## Density, static permittivity and formation energy for crystals that contain tellurium

Below are the density, static permittivity and formation energy of 10 crystals that contain tellurium, as calculated using PBEsol in VASP.

```
crystal	structure	density (g/cm³)	static relative permittivity	formation energy (eV/atom)
CaIn2Te4	I-4	5.33	15.68	-0.5699
Mg2AlAgTe4	I-42m	4.55	9.07	-0.5526
LiAlTe2	I-42d	4.06	8.36	-0.6635
Ca4Te3Se	Pm-3m	4.32	14.55	-1.7195
ZnBeTe2	P3m1	5.48	9.70	-0.3408
RbPTeH2O3	Cm	3.52	6.57	-1.4450
MgTeO4	Cmcm	4.51	8.44	-1.5346
SrTe	rock salt	4.94	11.50	-1.7348
Mg2TeS	Pmn2_1	3.17	8.09	-1.0816
Sr4TeSe3	Pm-3m	4.70	12.59	-1.9547
```

Crystals whose static permittivity is higher mostly show a higher density as well. Compare Ca4Te3Se with ZnBeTe2: static permittivity 14.55 against 9.70, density 4.32 g/cm³ against 5.48 g/cm³. Here the higher static permittivity comes with a lower density, contrary to the tendency. Averaged over the 3 crystals that contain magnesium, the static permittivity is 8.53. For the others the mean is 11.28. CaIn2Te4 shows the highest static permittivity in the table, at 15.68, whilst RbPTeH2O3 shows the lowest, at 6.57.